## Formation energies of crystals that contain magnesium

The table summarizes the formation energies computed for 10 crystals that contain magnesium, using the RPA@r2SCAN method as implemented in VASP. The crystal structures were not relaxed in these calculations but taken from a prior relaxation with HSE06. Mean atomic masses were obtained from the formulae rather than from the calculations.

| crystal | structure | mean atomic mass (u) | formation energy (eV/atom) |
|---|---|---|---|
| Mg3BeC2 | Pn-3m | 17.7 | 0.2124 |
| MgHgS2 | P3m1 | 72.3 | -1.0003 |
| MgCdS2 | P3m1 | 50.2 | -1.3167 |
| MgZnS2 | P3m1 | 38.5 | -1.4240 |
| MgS | wurtzite | 28.2 | -1.7916 |
| MgS | NiAs type | 28.2 | -1.7978 |
| MgZn2O3 | P-3m1 | 33.8 | -2.1238 |
| Sr2MgS3 | P-3m1 | 49.3 | -2.2404 |
| Mg2GeSnO6 | C2/m | 33.6 | -2.2525 |
| MgNbVO6 | Cm | 29.3 | -2.6564 |

- With 0.2124 eV/atom, the formation energy of Mg3BeC2 is the highest in the set. The lowest formation energy, -2.6564 eV/atom, is calculated for MgNbVO6.
- A clear connection between mean atomic mass and formation energy cannot be established from these data.
- In the series MgZnS2 -1.4240 eV/atom, MgCdS2 -1.3167 eV/atom, MgHgS2 -1.0003 eV/atom, where a single element is replaced by the next member down its group, the formation energy increases at every step.
- A mean formation energy of -2.3442 eV/atom is found for the 3 crystals that contain oxygen, and of -1.3369 eV/atom for the others.